Using FLEUR with PBEsol, we computed minimum direct gap and effective hole mass for 6 crystals that contain potassium. The values follow. Relaxation of the structures was done earlier with r2SCAN. Unlike the other columns, the mean atomic mass follows from the formula alone.

```
crystal         structure  minimum direct gap (eV)  mean atomic mass (u)  hole mass (mₑ)
KAgCl2              P-3m1                    2.575                    54           1.467
KICl2                R-3m                    2.359                    59           1.302
KI              rock salt                    3.791                    83           1.036
KSnP               P6_3mc                    0.796                    63           0.393
KSnAs              P6_3mc                    0.456                    78           0.314
KGeI3    cubic perovskite                    0.411                    98           0.041
```

The largest effective hole mass belongs to KAgCl2 (1.467 mₑ), the smallest to KGeI3 (0.041 mₑ). A higher mean atomic mass mostly goes with a smaller effective hole mass. One case against the tendency is KI versus KSnP: mean atomic mass 83 u against 63 u, but effective hole mass 1.036 mₑ against 0.393 mₑ, so the effective hole mass of KI is larger.